Using PBE+D3(BJ) as implemented in GPAW, the outward shift of the neighbours, maximum gap near the Fermi level, maximum shift of a host atom and defect formation energy of 8 point defects in crystals that contain sulfur were calculated. The results are shown below.

```
crystal  crystal structure                                                                              defect  mean outward shift of neighbours (Å)  max. gap near the Fermi level (eV)  max. shift of a host atom (Å)  defect formation energy (eV)
ZrS2             CdI2 type                                                         S vacancy, cell of 26 atoms                                 0.324                                 1.0                            0.3                         3.491
HfSeS               P2_1/m                                                  Se-on-S antisite, cell of 24 atoms                                 0.022                                 0.4                            0.0                         0.556
WMoS4                P-6m2                                           S vacancy (next to 3 W), cell of 23 atoms                                -0.043                                 0.4                            0.1                         3.484
Al4SeS3               P3m1                                                        Se vacancy, cell of 31 atoms                                -0.259                                 0.9                            0.3                         2.872
Sn2SeS3               P3m1  Sn vacancy (next to 6 S), −1% biaxial strain in the (0001) plane, cell of 23 atoms                                -0.007                                 0.8                            1.0                         3.549
W2SeS3                P3m1                                    Se-on-S antisite (site 2 of 3), cell of 24 atoms                                 0.024                                 0.8                            0.0                         0.620
SnSeS                 P3m1              Se vacancy, +0.8% biaxial strain in the (0001) plane, cell of 26 atoms                                 0.213                                 0.3                            0.2                         1.737
Mo2SeS3               P3m1                                                        Se vacancy, cell of 23 atoms                                -0.044                                 0.2                            0.1                         2.756
```

Taken as a whole, the table shows a tendency for the maximum shift of a host atom to be larger in crystals whose defect formation energy is higher. The S vacancy in WMoS4 goes against this trend. Its defect formation energy is higher than that of the Se vacancy in SnSeS, 3.484 eV against 1.737 eV. Yet its maximum shift of a host atom is smaller, 0.1 Å against 0.2 Å.

Defect energies are for neutral defects, with atoms exchanged with the pure elements.